# Crystals that contain cobalt: maximum zone-centre phonon frequency without LO shift, maximum atomic spin moment and minimum optical phonon frequency

Here we look at 6 crystals that contain cobalt. For each one, the maximum zone-centre phonon frequency without LO shift, maximum atomic spin moment and minimum optical phonon frequency were calculated with LDA, using SIESTA.

```
crystal	structure	max. phonon at Γ, no LO shift (cm⁻¹)	max. spin moment of an atom (μB)	min. optical phonon at Γ (cm⁻¹)
CoF2	rutile	483	2.643	43
CoAg	WC type	247	1.626	103
Co2Ir	CdI2 type	312	1.351	111
Fe2CoPd	P4/mmm	288	2.589	136
CoO	P4_2/mmc	642	0.436	194
CoCu2	fluorite	275	1.239	198
```

The maximum atomic spin moment ranges from 0.436 μB for CoO up to 2.643 μB for CoF2. Broadly speaking, where the minimum optical phonon frequency is higher, the maximum atomic spin moment is smaller. Compared with CoAg, Fe2CoPd has the higher minimum optical phonon frequency (136 cm⁻¹ against 103 cm⁻¹), yet its maximum atomic spin moment of 2.589 μB is larger than the 1.626 μB of CoAg.